### Table of mean nearest-neighbour distance and elastic constant C13 for crystals that contain mercury

All values in the table were calculated with PBEsol in VASP 6.6.1 and give the mean nearest-neighbour distance and elastic constant C13 of 9 crystals that contain mercury. Whether every crystal listed can be synthesized is not established by these calculations. Some are known only on paper.

| crystal | mean nearest-neighbour distance (Å) | C13 (GPa) |
|---|---|---|
| CdHgO2 (R-3m) | 2.07 | 82.6 |
| BeHgS2 (P-4m2) | 2.24 | 64.5 |
| HgPdS2 (P3m1) | 2.46 | 43.9 |
| ZrHgS3 (R-3c) | 2.49 | 65.4 |
| ZnHg3Se2S2 (P3m1) | 2.51 | 42.5 |
| CdHg3TeS3 (P3m1) | 2.57 | 39.0 |
| Hg2SeS (P-4m2) | 2.58 | 50.2 |
| Cd3HgTe3S (R3m) | 2.66 | 29.6 |
| Cd3HgTeSe3 (P3m1) | 2.67 | 34.9 |

CdHgO2 has the highest elastic constant C13 in the table (82.6 GPa), and Cd3HgTe3S has the lowest elastic constant C13 (29.6 GPa). The crystals with a higher elastic constant C13 mostly have a smaller mean nearest-neighbour distance. Hg2SeS runs against this tendency: its elastic constant C13 is higher than that of ZnHg3Se2S2 (50.2 GPa vs. 42.5 GPa), but its mean nearest-neighbour distance is larger (2.58 Å vs. 2.51 Å). The 3 crystals that contain tellurium have a mean elastic constant C13 of 34.5 GPa, the others one of 58.2 GPa.